# Density of states near the Fermi level and mean nearest-neighbour distance of crystals that contain gold

I used the unnamed code with r2SCAN to calculate the density of states near the Fermi level and mean nearest-neighbour distance of 13 crystals that contain gold, and the table lists the results.

```
crystal            DOS within 0.2 eV of the Fermi level (states/eV per atom)  mean nearest-neighbour distance (Å)
LiCdAuSn (F-43m)                                                        0.23                                2.922
Zn2CuAu (Heusler)                                                       0.23                                2.638
LaCuAuGe2 (I-4m2)                                                       0.26                                2.681
Au5Sn (C2)                                                              0.27                                2.912
InAg2Au (P-3m1)                                                         0.28                                2.893
CuAuSn (I4/mmm)                                                         0.28                                2.685
Na2Au (I4/mcm)                                                          0.29                                2.962
LuAu2 (I4/mmm)                                                          0.31                                2.939
In2Cu3Au3 (Amm2)                                                        0.32                                2.674
AuSn2Sb2 (C222)                                                         0.43                                2.832
LuAu (CsCl type)                                                        0.46                                3.035
InNiAuSn (P3m1)                                                         0.48                                2.625
TaAu (P4/nmm)                                                           0.99                                2.826
```

In this table, the density of states near the Fermi level and the mean nearest-neighbour distance show no clear relation to each other.